We calculated the density and mean nearest-neighbour distance of 7 crystals that contain tungsten with PET-MAD-S 1.6, using UPET, and collect the results here. The mean atomic mass is included for reference and follows from the formula, not from any calculation.

| crystal | density (g/cm³) | mean nearest-neighbour distance (Å) | mean atomic mass (u) |
|---|---|---|---|
| Nb2NiWMo4 (P4/mmm) | 10.760 | 2.7296 | 101.52 |
| NbW3C4 (Pm-3m) | 13.608 | 2.1941 | 86.56 |
| W3MoS12 (P4/mmm) | 4.228 | 2.3249 | 64.51 |
| RbWO3 (cubic perovskite) | 8.414 | 2.1501 | 63.46 |
| ZrTi2WC4 (I-4m2) | 7.992 | 2.1879 | 52.36 |
| WTeO6 (P4cc) | 6.454 | 1.8648 | 50.93 |
| Zr3WO8 (P1) | 7.135 | 2.0661 | 48.79 |

Of all the crystals listed, Nb2NiWMo4 has the largest mean nearest-neighbour distance (2.7296 Å) and WTeO6 the smallest (1.8648 Å). As a rule, the mean nearest-neighbour distance is larger where the mean atomic mass is higher, with some exceptions. One exception is NbW3C4, with a mean atomic mass of 86.56 u and a mean nearest-neighbour distance of 2.1941 Å, compared with W3MoS12, with a mean atomic mass of 64.51 u and a mean nearest-neighbour distance of 2.3249 Å. Its mean atomic mass is higher, but its mean nearest-neighbour distance is smaller.